The following table gives calculated maximum zone-centre phonon frequency without LO shift and density for 10 elemental crystals. The calculations used LDA and were carried out with CP2K 2026.2.

| crystal | max. phonon at Γ, no LO shift (cm⁻¹) | density (g/cm³) |
|---|---|---|
| Sn (diamond) | 196 | 5.98 |
| Ti (hcp) | 210 | 4.91 |
| Ge (Ia-3) | 252 | 6.00 |
| Ge (diamond) | 296 | 5.52 |
| Ge (C2/m) | 308 | 5.30 |
| Al (hcp) | 313 | 2.84 |
| Si (Ia-3) | 461 | 2.65 |
| Si (R-3) | 488 | 2.68 |
| C (Ia-3) | 1354 | 3.68 |
| C (Cmcm) | 1370 | 3.33 |

The density ranges from 2.65 g/cm³ for Si (Ia-3) to 6.00 g/cm³ for Ge (Ia-3). Crystals with a higher maximum zone-centre phonon frequency without LO shift tend to have a lower density, although the relation is not strict. C (Cmcm) and Si (Ia-3) run against the tendency: with a maximum zone-centre phonon frequency without LO shift of 1370 cm⁻¹ against 461 cm⁻¹, C (Cmcm) has the higher maximum zone-centre phonon frequency without LO shift, whereas its density, 3.33 g/cm³ against 2.65 g/cm³, is higher. A similar maximum zone-centre phonon frequency without LO shift does not imply a similar density: Ge (C2/m) (308 cm⁻¹, 5.30 g/cm³) and Al (313 cm⁻¹, 2.84 g/cm³) are an example.